The table lists the Young's modulus and elastic constant C13 of 14 crystals that contain boron, calculated with r2SCAN+rVV10 in VASP 6.6.1.

\begin{tabular}{lrr}
\hline
crystal & Young's modulus (GPa) & C13 (GPa) \\
\hline
BP (P-6m2) & 115.41 & -1 \\
BP (R3m) & 115.73 & -1 \\
BN (R3m) & 251.33 & -1 \\
BP (P6\_3/mmc) & 121.48 & -1 \\
BAs (P-6m2) & 99.42 & -1 \\
B2PN (P-6m2) & 120.11 & 2 \\
InBSbP (R3m) & 121.73 & 37 \\
BAsO4 (I-4) & 108.31 & 54 \\
BPO4 (I-4) & 149.32 & 55 \\
VB2 (P6/mmm) & 603.67 & 127 \\
HfB2 (P6/mmm) & 585.13 & 130 \\
NbB2 (P6/mmm) & 498.63 & 197 \\
TaB2 (P6/mmm) & 508.16 & 210 \\
MoB2 (P6/mmm) & 428.89 & 241 \\
\hline
\end{tabular}

Moving one element down its group gives VB2 127 GPa, NbB2 197 GPa, TaB2 210 GPa. The elastic constant C13 rises throughout. Elastic constant C13 and Young's modulus mostly rise together here. Compare BAsO4 and BN: the elastic constant C13 is 54 GPa against -1 GPa, the Young's modulus 108.31 GPa against 251.33 GPa, so BAsO4 combines a higher elastic constant C13 with a Young's modulus that is lower. The elastic constant C13 averages 15 GPa over the 6 crystals that contain phosphorus and 120 GPa over all others.